## Computed linear thermal expansion coefficient at 300 K, Debye temperature and formation energy in a set of crystals of space group Pm-3m

Listed here are 15 crystals of space group Pm-3m together with their linear thermal expansion coefficient at 300 K, Debye temperature and formation energy. The values were computed with PET-OMAD-S in UPET.

\begin{tabular}{lrrr}
\hline
crystal & linear thermal expansion at 300 K (×10⁻⁶/K) & elastic Debye temperature (K) & formation energy (eV/atom) \\
\hline
Sc3TiN4 & 7.42 & 941 & -2.0536 \\
Ti4CN3 & 6.29 & 906 & -1.7391 \\
ScTi3N4 & 9.14 & 905 & -1.9853 \\
Zr4C3N & 6.23 & 670 & -1.2480 \\
Zr3NbC4 & 6.86 & 666 & -0.8856 \\
Zr4CN3 & 6.40 & 637 & -1.7501 \\
Zr3InN4 & 7.18 & 562 & -1.3211 \\
Hf4CN3 & 6.14 & 512 & -1.7562 \\
Sc4AsP3 & 12.30 & 474 & -1.5113 \\
La4SeS3 & 15.53 & 249 & -2.0071 \\
K8SeS3 & 26.95 & 230 & -1.0851 \\
Sr4Te3Se & 19.66 & 218 & -1.7997 \\
Ca3PbTe4 & 18.46 & 215 & -1.3312 \\
La4PSe3 & 11.42 & 207 & -1.8082 \\
La4AsP3 & 13.24 & 200 & -1.3999 \\
\hline
\end{tabular}

Of all entries, K8SeS3 has the largest linear thermal expansion coefficient at 300 K (26.95 ×10⁻⁶/K) and Hf4CN3 the smallest (6.14 ×10⁻⁶/K). A higher Debye temperature mostly goes together with a smaller linear thermal expansion coefficient at 300 K in this table. Sc3TiN4 and Hf4CN3 do not follow the tendency. The Debye temperature is 941 K for Sc3TiN4 and 512 K for Hf4CN3, so higher for Sc3TiN4, while the linear thermal expansion coefficient at 300 K of Sc3TiN4 (7.42 ×10⁻⁶/K) is larger than that of Hf4CN3 (6.14 ×10⁻⁶/K). Of the crystals listed, 4 contain selenium. Their mean linear thermal expansion coefficient at 300 K is 18.39 ×10⁻⁶/K, while that of the others is 9.06 ×10⁻⁶/K.